# Films that contain barium, calculated mean nearest-neighbour distance, surface energy and net spin moment per atom

Given below: mean nearest-neighbour distance, surface energy and net spin moment per atom of 6 films that contain barium. All values were calculated with PBEsol, using the unnamed plane-wave code.

| crystal | crystal structure | film | mean nearest-neighbour distance (Å) | surface energy (J/m²) | net moment per atom (μB) |
|---|---|---|---|---|---|
| BaFe2Se3(001) | Pnma | 4.5 Å | 2.473 | 0.602 | 1.3 |
| BaFe2As2(100) | I4/mmm | 5.9 Å | 2.464 | 1.334 | 0.7 |
| BaMn2P2(101) | I4/mmm | 3.6 Å | 2.403 | 1.405 | 1.2 |
| BaCuF4(010) | Cmc2_1 | 14.3 Å | 2.082 | 0.284 | 0.2 |
| Ba2FeBiO6(110) | Fm-3m | 5.8 Å | 1.993 | 0.591 | 0.3 |
| Ba2CuP2O8(001) | C2/m | 6.6 Å | 1.734 | 0.324 | 0.1 |

The surface energy tends to be higher where the net spin moment per atom is larger. Counterexample: BaFe2Se3(001) and BaFe2As2(100). Net spin moment per atom: 1.3 μB and 0.7 μB. Surface energy: 0.602 J/m² and 1.334 J/m². So BaFe2Se3(001) has the larger net spin moment per atom and yet the lower surface energy.